**Distance to the site's neighbours, change in volume per atom, maximum gap near the Fermi level and maximum atomic spin moment of point defects in crystals that contain gallium**

For 7 point defects in crystals that contain gallium, the distance to the site's neighbours, change in volume per atom, maximum gap near the Fermi level and maximum atomic spin moment were calculated with PBEsol using the unnamed plane-wave code. The values are given below.

| crystal | crystal structure | defect | mean distance to neighbours (Å) | change in volume (%) | max. gap near the Fermi level (eV) | max. spin moment of an atom (μB) |
|---|---|---|---|---|---|---|
| GaN | zinc blende | V-doped, cell of 32 atoms | 1.950 | 0.440 | 2.0 | 1.434 |
| Ga2O3 | R-3c | 16.7% N | 2.035 | 1.942 | 1.5 | 0.552 |
| MgGa2GeN4 | I-4 | Zn-doped, cell of 40 atoms | 1.997 | 0.263 | 1.8 | 0.113 |
| ScAl2GaN4 | Pm | Zr-doped, +3% biaxial strain in the (010) plane, cell of 32 atoms | 2.105 | 0.026 | 2.2 | 0.141 |
| Cs2LiGaH4F2 | C2/m | Ti-doped, cell of 40 atoms | 1.888 | 2.586 | 1.0 | 0.547 |
| LuAlGa2O6 | R3 | Mg-doped, cell of 40 atoms | 2.060 | 1.751 | 3.4 | 0.071 |
| Ga4SiSnO10 | Amm2 | 10% N | 1.940 | 1.466 | 1.0 | 0.570 |

On the whole, maximum gap near the Fermi level increases along with distance to the site's neighbours: where the distance to the site's neighbours is larger, the maximum gap near the Fermi level is usually larger too. An exception is found for Ga2O3 with 16.7% N and V-doped GaN: Ga2O3 with 16.7% N has the larger distance to the site's neighbours of the two (2.035 Å against 1.950 Å), yet its maximum gap near the Fermi level is smaller (1.5 eV against 2.0 eV).